Computed elastic constant C44 and minimum direct gap: crystals that contain selenium

Listed below are 9 crystals that contain selenium together with their elastic constant C44 and minimum direct gap. All values were calculated with r2SCAN+D3(BJ)-ATM using the unnamed code.

| crystal | structure | C44 (GPa) | minimum direct gap (eV) |
|---|---|---|---|
| Mg2SeS | P-4m2 | 28.45 | 3.517 |
| Zn2SeS | P-4m2 | 45.34 | 2.212 |
| GaSe | P6_3/mmc | 7.86 | 1.508 |
| MoTeSe | R3m | 14.87 | 1.372 |
| GeSeS | P3m1 | 8.62 | 1.034 |
| WSeS | P-6m2 | 14.53 | 0.955 |
| InSe | R3m | 8.59 | 0.839 |
| MoSeS | P-6m2 | 14.18 | 0.823 |
| RuSe2 | Pa-3 | 86.33 | 0.806 |

For Mg2SeS, a minimum direct gap of 3.517 eV is calculated, which is the largest in the table. The smallest minimum direct gap is that of RuSe2, 0.806 eV. Between minimum direct gap and elastic constant C44, no clear connection can be made out for these crystals.